Crystals of three elements compared by density and mean nearest-neighbour distance

Calculations with r2SCAN, run in VASP 6.6.1, provide the density and mean nearest-neighbour distance of the 10 crystals of three elements in the table below. The mean atomic mass in the table follows from the formula rather than from the calculations.

| crystal | structure | density (g/cm³) | mean nearest-neighbour distance (Å) | mean atomic mass (u) |
|---|---|---|---|---|
| TaPt2Si3 | Pmc2_1 | 11.9 | 2.4558 | 109 |
| YTlS2 | P6_3/mmc | 5.7 | 2.8758 | 89 |
| ZrAgGe2 | P4/nmm | 7.9 | 2.7595 | 86 |
| AgAsSe2 | R3m | 6.5 | 2.7488 | 85 |
| LiPd2Sn | Heusler | 9.0 | 2.7266 | 85 |
| Zr2AlC | P6_3/mmc | 5.3 | 2.4862 | 55 |
| KLiBr2 | P4/mmm | 2.9 | 3.1015 | 51 |
| ZnSiCl6 | R-3 | 3.1 | 2.2580 | 38 |
| KMnF3 | cubic perovskite | 3.4 | 2.2652 | 30 |
| MnSO4 | Cmcm | 3.5 | 1.5770 | 25 |

The lowest density belongs to KLiBr2 (2.9 g/cm³), the highest density to TaPt2Si3 (11.9 g/cm³). Crystals with a higher mean atomic mass mostly have a higher density as well. KLiBr2 runs against this tendency: its mean atomic mass is higher than that of MnSO4 (51 u against 25 u), yet its density is lower (2.9 g/cm³ against 3.5 g/cm³). Why is KLiBr2 less dense than MnSO4 even though its atoms are heavier? Its atoms take up more room, 29.926 Å³ per atom against 12.009 Å³, and this explains the result. Another exception comes from YTlS2 and LiPd2Sn. The mean atomic mass of YTlS2 is higher (89 u versus 85 u), yet YTlS2 has a lower density than LiPd2Sn, with 5.7 g/cm³ compared with 9.0 g/cm³. YTlS2 has heavier atoms than LiPd2Sn, yet it has the lower density. The reason lies in the volume per atom, which is 26.177 Å³ for YTlS2 and 15.604 Å³ for LiPd2Sn.